Computed values of mean nearest-neighbour distance and ionisation energy for films with (110) faces

Listed below are the calculated mean nearest-neighbour distance and ionisation energy of 8 films with (110) faces. All values come from PBE calculations carried out in GPAW 26.7.0.

| crystal | crystal structure | film | mean nearest-neighbour distance (Å) | ionisation energy (eV) |
|---|---|---|---|---|
| Ge2N2O(110) | Imm2 | 11.8 Å | 1.80 | 6.818 |
| HfO2(110) | I4_1/amd | 5.7 Å | 1.97 | 6.728 |
| MgSe(110) | zinc blende | 10.5 Å | 2.55 | 6.133 |
| KCl(110) | rock salt | 15.8 Å | 3.13 | 5.794 |
| KNaCl2(110) | – | 8 Å, K at the surface | 2.85 | 5.591 |
| CuCl(110) | zinc blende | 3.8 Å | 2.25 | 4.745 |
| InAs(110) | zinc blende | 17.5 Å | 2.66 | 4.729 |
| Ba2Te3(110) | I4_1md | 7.0 Å | 3.16 | 4.163 |

In most cases, the crystals with a higher ionisation energy are those with a smaller mean nearest-neighbour distance. One exception concerns KCl(110) and CuCl(110). The ionisation energy is higher for KCl(110) (5.794 eV) than for CuCl(110) (4.745 eV), while the mean nearest-neighbour distance of KCl(110), at 3.13 Å, is larger than that of CuCl(110), at 2.25 Å. The mean nearest-neighbour distance ranges from 1.80 Å for Ge2N2O(110) to 3.16 Å for Ba2Te3(110).